This table gives the distance to the site's neighbours, change in volume per atom and substitution energy of 13 point defects in crystals that contain yttrium. Every value was computed with PET-MAD-S 1.6 using UPET.

| crystal | crystal structure | defect | mean distance to neighbours (Å) | change in volume (%) | substitution energy (eV) |
|---|---|---|---|---|---|
| YNi2Si2 | I4/mmm | Sb-doped, cell of 25 atoms | 2.517 | 3.0 | 0.8 |
| Y2H2C | P-3m1 | B-doped, cell of 30 atoms | 2.602 | 1.5 | 1.6 |
| YCu | CsCl type | Cd-doped, cell of 32 atoms | 3.107 | 1.4 | -0.1 |
| Y3Pt4 | R-3 | In-doped, cell of 28 atoms | 2.978 | 1.2 | 2.1 |
| YTi2Ga4 | I4/mmm | Al-doped, cell of 28 atoms | 2.792 | 0.2 | 0.2 |
| BaYAgTe3 | Cmcm | Sb-doped, cell of 36 atoms | 2.947 | 0.0 | 1.7 |
| YAl3 | Cu3Au type | Zn-doped, cell of 32 atoms | 2.994 | -0.2 | 0.1 |
| YGe3 | Cmcm | Lu-doped, cell of 32 atoms | 3.008 | -0.7 | 0.3 |
| YIr2 | cubic Laves | Zr-doped, cell of 24 atoms | 3.121 | -0.7 | 0.5 |
| YIr2Si2 | P4/nmm | Zr-doped, cell of 30 atoms | 3.136 | -0.9 | 0.8 |
| Y4ZrHfO10 | Amm2 | Sc-doped, cell of 32 atoms | 2.173 | -1.7 | 0.2 |
| YSb | rock salt | Ti-doped, cell of 32 atoms | 2.946 | -1.8 | 2.5 |
| YB2 | P6/mmm | Sc-doped, cell of 24 atoms | 2.662 | -2.2 | -0.6 |

Comparing distance to the site's neighbours with change in volume per atom across the entries reveals no clear pattern. Close in distance to the site's neighbours, at 2.978 Å and 2.946 Å, the crystals In-doped Y3Pt4 and Ti-doped YSb still differ markedly in change in volume per atom, with 1.2 % and -1.8 %.

The defects are neutral, and their energies are for atoms exchanged with the pure elements.